# Survey of maximum zone-centre phonon frequency without LO shift, bulk modulus and longitudinal speed of sound across crystals that contain iron

The maximum zone-centre phonon frequency without LO shift, bulk modulus and longitudinal speed of sound tabulated here were calculated for 7 crystals that contain iron. The calculations used SevenNet-0 and were run in SevenNet.

| crystal | structure | max. phonon at Γ, no LO shift (cm⁻¹) | bulk modulus (GPa) | longitudinal speed of sound (km/s) |
|---|---|---|---|---|
| Fe3NiB4 | Pm | 706.75 | 252 | 7.17 |
| Fe2Ru | Fmmm | 346.83 | 227 | 5.49 |
| FeCo4 | C2/m | 244.16 | 187 | 5.53 |
| Fe6Co2Ni3Pt | Pm | 263.10 | 173 | 5.01 |
| FeCoAuPd | Pmmm | 168.39 | 160 | 4.23 |
| VMnFe4 | P6_3mc | 403.77 | 156 | 5.53 |
| Fe2NiPt | Cmmm | 222.83 | 112 | 3.96 |

The highest bulk modulus in the table belongs to Fe3NiB4 (252 GPa). The lowest bulk modulus belongs to Fe2NiPt (112 GPa). As a rule, though not without exceptions, the crystals with a higher longitudinal speed of sound are also those with a higher bulk modulus. An exception is VMnFe4 compared with Fe6Co2Ni3Pt: although the longitudinal speed of sound of VMnFe4 is higher (5.53 km/s against 5.01 km/s), its bulk modulus is lower (156 GPa against 173 GPa).